### Crystals that contain oxygen with their calculated minimum direct gap and effective hole mass

This table gives calculated minimum direct gap and effective hole mass for 8 crystals that contain oxygen. The method is BLYP, and the calculations were done in SIESTA 5.4.2. The structures were relaxed with a different method, PBEsol, before these calculations. The mean atomic mass comes from the formula alone, not from the calculations.

```
crystal             mean atomic mass (u)  minimum direct gap (eV)  hole mass (mₑ)
BaTiAl2O6 (P4/mmm)                    34                    0.906            1.73
Li3La2YO6 (C2/m)                      40                    3.613            2.22
Li2NbBiO6 (R-3)                       41                    1.644            2.16
La2ScAlO6 (I4/m)                      45                    3.673            1.09
KLaZr2O6 (Amm2)                       46                    3.517            1.44
YTaO4 (P-4m2)                         56                    2.784            1.34
BaZr2PbO6 (Amm2)                      62                    3.375            0.86
La2YAu3O6 (C2/m)                      88                    2.849            1.36
```

Between the effective hole mass and the minimum direct gap, this table shows no clear connection. Splitting the table helps here. The 4 crystals that contain lanthanum have a mean minimum direct gap of 3.413 eV, the others one of 2.177 eV. At one end of the minimum direct gap column stands La2ScAlO6 with 3.673 eV. At the other end stands BaTiAl2O6 with 0.906 eV. Whether all of these crystals can be made is not answered by such calculations. Some exist only on paper.